Films with (100) faces that contain oxygen: ionisation energy, band gap and mean nearest-neighbour distance

Here we have calculated the ionisation energy, band gap and mean nearest-neighbour distance for 18 films with (100) faces that contain oxygen, using r2SCAN as the method and the unnamed code as the program, and collected the results in a table.

```
crystal           crystal structure                     film  ionisation energy (eV)  band gap (eV)  mean nearest-neighbour distance (Å)
Zr5Ti5S2O18(100)                  –   10 Å, S at the surface                   7.492           2.73                               1.9592
ScZrTaO6(100)                P4_2nm                    4.8 Å                   8.013           4.43                               1.9152
Ga2O3(100)                     Pbcn                    7.4 Å                   6.768           3.11                               1.8876
CaSO4(100)                     Cmcm                    7.0 Å                   7.806           6.47                               1.6212
ScTaO4(100)                    Cmmm                   10.0 Å                   6.559           0.59                               1.9327
KLaTiO4(100)                 P4/nmm                    9.5 Å                   4.635           2.96                               2.1053
SrBiIO2(100)                   Cmcm                   11.7 Å                   6.238           2.04                               2.4489
SnSiO4(100)                 P-42_1m                    6.8 Å                   8.021           2.85                               1.7361
Sr2Ca2Bi2O(100)                Imm2                    9.6 Å                   2.978           0.48                               2.7175
TeO2(100)                P2_12_12_1                    8.6 Å                   6.900           3.01                               1.8703
Lu4S5O(100)                      C2                   19.6 Å                   5.817           2.89                               2.4174
SrHfO3(100)                    Pnma                   11.6 Å                   6.052           4.22                               2.1074
HfO2(100)                  P4_2/nmc                   19.5 Å                   5.906           4.32                               2.0433
ZrTiO4(100)                    Pmma                    7.8 Å                   6.947           2.83                               1.9236
Zn3CdO4(100)                      –  11 Å, Cd at the surface                   5.503           1.00                               1.9476
LaZnPO(100)                  P4/nmm                   12.0 Å                   3.952           1.42                               2.3515
AlGaTeO6(100)               P-42_1m                    6.9 Å                   8.078           1.78                               1.8629
CdSn2O3(100)                   C2/m                   13.7 Å                   4.210           1.43                               2.1309
```

If we sort the table by mean nearest-neighbour distance, Sr2Ca2Bi2O(100) comes out on top with 2.7175 Å, and CaSO4(100) sits at the bottom with 1.6212 Å. There is a clear inverse trend between the mean nearest-neighbour distance and the ionisation energy. On the whole, the crystals with a larger mean nearest-neighbour distance show a lower ionisation energy. The comparison of SrBiIO2(100) with KLaTiO4(100) goes against the trend. Although SrBiIO2(100) has the larger mean nearest-neighbour distance of the two, 2.4489 Å rather than 2.1053 Å, its ionisation energy is higher: 6.238 eV against 4.635 eV.